Crystals that contain tungsten: density and mean nearest-neighbour distance

The following table gives density and mean nearest-neighbour distance for 10 crystals that contain tungsten. Each value is a calculated one. The method is SevenNet-l3i5, and the program is SevenNet.

| crystal | structure | density (g/cm³) | mean nearest-neighbour distance (Å) |
|---|---|---|---|
| Re2W3 | R-3m | 19.5 | 2.71 |
| NiW | P4/mmm | 15.2 | 2.65 |
| W3PN2 | P-62c | 14.5 | 2.26 |
| TiTa2W | Heusler | 14.3 | 2.82 |
| HfWC2 | P-3m1 | 13.6 | 2.27 |
| TaWMoP3 | Amm2 | 10.1 | 2.47 |
| Nb3Al2W3C4 | P3m1 | 9.8 | 2.25 |
| Zr4TaNbW2C8 | P-1 | 9.6 | 2.25 |
| Co3WSi4 | R3 | 8.1 | 2.34 |
| K2WBr5Cl | I4mm | 3.9 | 2.77 |

We find no clear link between the density and the mean nearest-neighbour distance here. Compare W3PN2 and TiTa2W. Their density is almost equal, at 14.5 g/cm³ and 14.3 g/cm³. Their mean nearest-neighbour distance differs, at 2.26 Å and 2.82 Å. Whether every crystal here can be made is not shown by these calculations. Some have only been described on paper.